Calculated maximum zone-centre phonon frequency without LO shift and lattice parameter a of crystals of the CsCl type

Calculations with PET-OMAD-S in UPET provided the maximum zone-centre phonon frequency without LO shift and lattice parameter a of 11 crystals of the CsCl type, which are summarized in the table below.

```
crystal  max. phonon at Γ, no LO shift (cm⁻¹)   a (Å)
YCu                                    144.94  3.4239
YAg                                    126.25  3.5809
LaIn                                   101.14  3.8832
LiAu                                   355.37  3.0580
CuIr                                   244.81  2.9366
RuGe                                   168.65  2.9968
AlPt                                   225.66  3.0593
LiTl                                   257.69  3.4159
TaRu                                   166.32  3.1389
IrPb                                   104.25  3.3520
YAu                                    106.41  3.5474
```

When the crystals are compared pairwise, the one with the higher maximum zone-centre phonon frequency without LO shift mostly has the smaller lattice parameter a. An exception is found in LiTl and RuGe. The maximum zone-centre phonon frequency without LO shift is 257.69 cm⁻¹ for LiTl and 168.65 cm⁻¹ for RuGe, so LiTl has the higher maximum zone-centre phonon frequency without LO shift, while its lattice parameter a, 3.4159 Å, is larger than that of RuGe, 2.9968 Å.